The formation energy and minimum optical phonon frequency of crystals of space group P-3m1

We calculated the formation energy and minimum optical phonon frequency for 7 crystals of space group P-3m1 with PET-OMat-S+D3(BJ) in UPET. The results are given in the table.

| crystal | formation energy (eV/atom) | min. optical phonon at Γ (cm⁻¹) |
|---|---|---|
| In2Se2S | -0.54 | -103 |
| MgB2I8 | -0.40 | -39 |
| ZrSn4S10 | -0.77 | 17 |
| GaInS2 | -0.63 | 22 |
| Hf2P2S | -0.92 | 45 |
| ZrHf3S8 | -1.70 | 59 |
| Y2InN3 | -1.27 | 102 |

As a rule, though not without exceptions, the crystals with the higher minimum optical phonon frequency were those with the lower formation energy. For MgB2I8 compared with In2Se2S, the tendency was reversed. The minimum optical phonon frequency was -39 cm⁻¹ against -103 cm⁻¹, while the formation energy was -0.40 eV/atom against -0.54 eV/atom, so MgB2I8 had the higher minimum optical phonon frequency and still the higher formation energy. In the table of phonon frequencies, a negative value stood for an imaginary frequency, which meant that the structure was not stable in this form.